# Table of Young's modulus, lattice parameter a and Debye temperature for crystals of space group P312

The following table contains the Young's modulus, lattice parameter a and Debye temperature of 10 crystals of space group P312. These values were obtained by calculation with PET-OMat-S, run in UPET. The mean atomic mass did not come from the calculations. It was obtained directly from the formula of each crystal.

\begin{tabular}{lrrrr}
\hline
crystal & Young's modulus (GPa) & mean atomic mass (u) & a (Å) & elastic Debye temperature (K) \\
\hline
Al10WMo & 244.7 & 46 & 4.89 & 597.74 \\
CaSnPbCl6 & 28.9 & 64 & 7.20 & 188.86 \\
ZrMoN2 & 341.4 & 54 & 5.16 & 605.17 \\
TiAl10W & 184.7 & 42 & 4.93 & 546.43 \\
NbAl10W & 213.8 & 46 & 4.94 & 569.88 \\
TaAl10W & 212.4 & 53 & 4.94 & 526.15 \\
VMoN2 & 550.1 & 44 & 4.86 & 842.35 \\
CdMoSnO6 & 98.4 & 47 & 5.34 & 352.87 \\
TiMoN2 & 453.6 & 43 & 4.96 & 773.35 \\
HfMoN2 & 383.0 & 76 & 5.13 & 540.77 \\
\hline
\end{tabular}

Of the crystals in the table, VMoN2 had the highest Debye temperature, at 842.35 K, and CaSnPbCl6 the lowest, at 188.86 K. The Young's modulus and the Debye temperature generally rose together: a higher Young's modulus mostly went with a higher Debye temperature.

This tendency did not hold for HfMoN2 and Al10WMo. Although HfMoN2 had the higher Young's modulus (383.0 GPa against 244.7 GPa), its Debye temperature of 540.77 K was lower than the 597.74 K of Al10WMo. A mean Debye temperature of 690.41 K was found for the 4 crystals that contain nitrogen, against 463.65 K for the rest.